For 18 crystals of three elements, the table reports density and volume per atom as obtained from calculations with vdW-DF-C09. These calculations were carried out in SIESTA. The mean atomic mass requires no calculation beyond the formula of each crystal.

| crystal | structure | density (g/cm³) | volume per atom (Å³) | mean atomic mass (u) |
|---|---|---|---|---|
| WAsI | Pm | 9.4 | 22.76 | 128.55 |
| CaPb3Se4 | Pm-3m | 7.2 | 28.29 | 122.20 |
| GaInTe2 | I222 | 6.2 | 29.61 | 109.94 |
| Ga2InSb3 | R3 | 5.5 | 31.24 | 103.26 |
| FePTe3 | C2/m | 6.4 | 24.30 | 93.92 |
| W2SeS3 | P3m1 | 8.4 | 17.86 | 90.47 |
| MoSeS | P6_3mc | 6.1 | 18.65 | 68.99 |
| Ge2SeS | Pmm2 | 4.9 | 21.70 | 64.07 |
| BaTiO3 | P4mm | 6.1 | 12.75 | 46.64 |
| ZnSnO3 | R3m | 6.4 | 12.11 | 46.42 |
| NiPtF6 | R-3 | 6.7 | 11.39 | 45.97 |
| InPS4 | I222 | 3.1 | 24.31 | 45.67 |
| Co5CuS8 | F-43m | 5.1 | 14.41 | 43.91 |
| Al3As2P | P3m1 | 3.2 | 22.54 | 43.63 |
| CsMgF3 | cubic perovskite | 4.8 | 14.78 | 42.84 |
| ZnCu3O4 | Pm-3m | 7.1 | 9.30 | 40.00 |
| Mg2SnO4 | spinel | 4.7 | 11.58 | 33.05 |
| LiFeN | P6_3mc | 4.1 | 10.46 | 25.60 |

The data show a tendency for the volume per atom and the mean atomic mass to move together. A crystal with a larger volume per atom mostly has a higher mean atomic mass. InPS4 runs against this tendency when compared with W2SeS3. Its volume per atom is larger, with 24.31 Å³ as opposed to 17.86 Å³. Its mean atomic mass, however, is lower, with 45.67 u as opposed to 90.47 u.